Each row is one of 14 point defects in crystals that contain titanium. The columns hold change in volume per atom and distance to the site's neighbours. The values come from SevenNet-0 calculations run in SevenNet 0.13.0.

| crystal | crystal structure | defect | change in volume (%) | mean distance to neighbours (Å) |
|---|---|---|---|---|
| TiRu | CsCl type | 12.5% Zn | -1.182 | 2.70 |
| Sr2TiSnO6 | I4/m | Ag-doped, cell of 40 atoms | -0.620 | 2.89 |
| TiSi4C5 | R3m | N-doped, cell of 40 atoms | -0.497 | 1.91 |
| TiTaAl2 | P4/mmm | Ga-doped, cell of 32 atoms | -0.168 | 2.84 |
| HfTi2N3 | P-3m1 | O-doped, cell of 24 atoms | -0.053 | 2.24 |
| HfTiC2 | C2/m | 12.5% Nb | 0.496 | 2.25 |
| Ti2Si3C5 | P3m1 | 16.7% Nb | 0.629 | 2.08 |
| Ti4CN3 | Pm-3m | F-doped, cell of 32 atoms | 0.967 | 2.25 |
| Zr2Ti2CN3 | R-3m | F-doped, cell of 32 atoms | 1.277 | 2.39 |
| Zr2HfTiO8 | I-4 | Fe-doped, cell of 48 atoms | 1.653 | 1.91 |
| Zr2TiPdSi4 | Pm | 6.25% Ga | 1.659 | 2.71 |
| Zr3TiO8 | I-42m | F-doped, cell of 24 atoms | 2.178 | 2.32 |
| Ba2ZrTiO6 | P4mm | Cl-doped, cell of 40 atoms | 4.606 | 2.48 |
| ZrHfTi2Si4 | Pm | 25% In | 8.482 | 2.84 |

Fe-doped Zr2HfTiO8 and Zr2TiPdSi4 with 6.25% Ga share almost the same change in volume per atom: 1.653 % against 1.659 %. Their distance to the site's neighbours differs clearly: 1.91 Å against 2.71 Å. The distance to the site's neighbours does not follow the change in volume per atom in any clear way here.